For this exercise we took 11 crystals of space group Imm2 and calculated their band gaps with HSE06@PBE, using GPAW. The results are in the table. The structures used here came from an earlier relaxation with LDA. Unlike the other columns, the mean atomic mass needed no calculation. We worked it out from the formula.

| crystal | mean atomic mass (u) | band gap (eV) |
|---|---|---|
| ZrSiGe2O8 | 32.71 | 4.34 |
| P3N5 | 20.37 | 4.17 |
| MgZn2S3 | 41.87 | 3.84 |
| MgZn2O3 | 33.84 | 3.38 |
| MgZn2Se3 | 65.33 | 2.85 |
| WMo2TeO12 | 43.46 | 2.78 |
| MgZn2Te3 | 89.64 | 2.61 |
| Mg4PbSe5 | 69.93 | 2.05 |
| In2S3 | 65.16 | 1.81 |
| Zn4PbSe5 | 86.36 | 1.60 |
| Li2Bi2Se3S | 87.60 | 0.70 |

Of all the crystals, ZrSiGe2O8 had the largest band gap (4.34 eV), while Li2Bi2Se3S had the smallest (0.70 eV). When we sorted the crystals by band gap, the mean atomic mass mostly went the other way: where the band gap was larger, the mean atomic mass was usually lower. Not all crystals followed this. Compared with In2S3, MgZn2Te3 had a larger band gap, 2.61 eV against 1.81 eV, and still a higher mean atomic mass, 89.64 u against 65.16 u. In the series MgZn2O3 3.38 eV, MgZn2S3 3.84 eV, MgZn2Se3 2.85 eV, MgZn2Te3 2.61 eV, only one element changed, each time to the next one down the same group. The band gap did not change in one direction throughout. The mean band gap was 1.80 eV for the 4 crystals that contain selenium and 3.28 eV for all the others.